**Calculated band gaps of crystals of three elements**

In the following table, 10 crystals of three elements are compared by their band gaps, as calculated with vdW-DF-cx in VASP. Structural relaxation preceded the calculations and was carried out with r2SCAN. As a quantity determined by the formula, the mean atomic mass is not among the calculated results.

| crystal | structure | mean atomic mass (u) | band gap (eV) |
|---|---|---|---|
| Na2GeO3 | Cmc2_1 | 28 | 3.26 |
| Ge3SnO8 | Pmmm | 39 | 1.32 |
| Al2TeO2 | I4/mmm | 43 | 0.00 |
| TaAlO4 | Cmc2_1 | 45 | 3.39 |
| WMoO6 | Cmm2 | 47 | 1.11 |
| VWB2 | Amm2 | 64 | 0.00 |
| AlGa5As6 | Cm | 69 | 0.56 |
| Nb4As3P | Cm | 78 | 0.00 |
| W4Si7Ge | Amm2 | 84 | 0.00 |
| Pt6RhIr | P-6m2 | 183 | 0.00 |

There is a general tendency for the mean atomic mass to be lower when the band gap is larger. Compared with Al2TeO2, AlGa5As6 has a larger band gap (0.56 eV versus 0.00 eV) but a higher mean atomic mass (69 u versus 43 u), contrary to the general pattern. Taken as a group, the 5 crystals that contain oxygen average 1.82 eV in band gap. The others average 0.11 eV.